Calculated band gaps across crystals of space group P4/nmm

Calculations with WC in FLEUR MaX-R8.1 supply the band gaps of 9 crystals of space group P4/nmm, which the following table sets side by side. A prior relaxation with LDA fixes the crystal structures used here. The mean atomic mass does not come from the calculations. It follows directly from the chemical formula.

| crystal | band gap (eV) | mean atomic mass (u) |
|---|---|---|
| CaBe2Ge2 | 0.0 | 40.7 |
| YClO | 4.7 | 46.8 |
| TiCu | 0.0 | 55.7 |
| LaClO | 3.8 | 63.5 |
| LuClO | 5.0 | 75.5 |
| BiClO | 2.6 | 86.8 |
| CuBiSeO | 0.3 | 91.9 |
| LiAuSb | 0.0 | 108.6 |
| CdAuSb | 0.0 | 143.7 |

We find no obvious pattern linking the mean atomic mass to the band gap across the table. The 4 crystals that contain chlorine have a mean band gap of 4.0 eV, while the others average 0.1 eV.